The table lists the band gap, ionisation energy and electron affinity of 7 films with (010) faces. All values were calculated with r2SCAN in VASP. The crystal structures were relaxed beforehand with PBEsol.

\begin{tabular}{lrrrrr}
\hline
crystal & crystal structure & film & band gap (eV) & ionisation energy (eV) & electron affinity (eV) \\
\hline
Sc2GaN3(010) & Immm & 4.5 Å & 1.765 & 4.057 & 2.29 \\
InAlN2(010) & – & 12 Å, In at the surface & 1.355 & 5.313 & 3.96 \\
Ga2HgSe2(010) & C2/m & 5.6 Å & 0.993 & 5.314 & 4.32 \\
Li2AgCl3(010) & Immm & 13.1 Å & 3.486 & 5.811 & 2.33 \\
AlH3(010) & Pnnm & 11.0 Å & 3.445 & 6.578 & 3.13 \\
TaNbO5(010) & P2\_1/m & 3.8 Å & 3.110 & 7.027 & 3.92 \\
GeSnO4(010) & Cmmm & 13.1 Å & 1.412 & 7.776 & 6.36 \\
\hline
\end{tabular}

Across the table, the band gap is largest for Li2AgCl3(010) and smallest for Ga2HgSe2(010). The two values are 3.486 eV and 0.993 eV. The data show a tendency for the band gap and the electron affinity to move in opposite directions. A crystal with a larger band gap mostly has a smaller electron affinity. The trend does not hold for AlH3(010) relative to Sc2GaN3(010). The band gap is larger for AlH3(010) (3.445 eV) than for Sc2GaN3(010) (1.765 eV). The electron affinity of AlH3(010) (3.13 eV) is nonetheless larger than that of Sc2GaN3(010) (2.29 eV).